# Minimum direct gap, ionisation energy, surface energy relative to the bulk and H2 and electron affinity across a set of films with (110) faces

None of the values in this table are measured. The minimum direct gap, ionisation energy, surface energy relative to the bulk and H2 and electron affinity of these 8 films with (110) faces come from r2SCAN calculations carried out in VASP.

```
crystal       crystal structure              film  minimum direct gap (eV)  ionisation energy (eV)  surface energy against bulk and H2 (J/m²)  electron affinity (eV)
C(110)                  diamond   6.3 Å, H-capped                      2.7                    3.32                                      −0.80                   0.637
SiC(110)            zinc blende   6.2 Å, H-capped                      2.9                    5.35                                      −0.04                   2.476
SiGe(110)           zinc blende   4.0 Å, H-capped                      2.4                    5.14                                       0.22                   2.705
SiGe2Sn(110)              I-42d   6.3 Å, H-capped                      1.7                    4.81                                       0.33                   3.201
Si(110)                    Ia-3   7.0 Å, H-capped                      1.4                    4.85                                       0.04                   3.489
Si3Sn(110)                 C2/m  11.6 Å, H-capped                      2.1                    4.94                                       0.25                   3.568
GeSn(110)           zinc blende  10.8 Å, H-capped                      0.8                    4.55                                       0.44                   3.786
Ge(110)                    Ia-3   9.8 Å, H-capped                      0.2                    4.40                                       0.34                   4.202
```

On the whole, electron affinity and surface energy relative to the bulk and H2 move in the same direction here. Crystals with a larger electron affinity mostly show a higher surface energy relative to the bulk and H2. A counterexample is Si(110), which has a larger electron affinity than SiGe(110) (3.489 eV against 2.705 eV) and still a surface energy relative to the bulk and H2 that is lower (0.04 J/m² against 0.22 J/m²). If we sort the table by surface energy relative to the bulk and H2, GeSn(110) comes out on top with 0.44 J/m² and C(110) at the bottom with −0.80 J/m². Among the crystals that contain germanium, of which there are 4, the surface energy relative to the bulk and H2 averages 0.33 J/m². The rest of the table averages −0.14 J/m².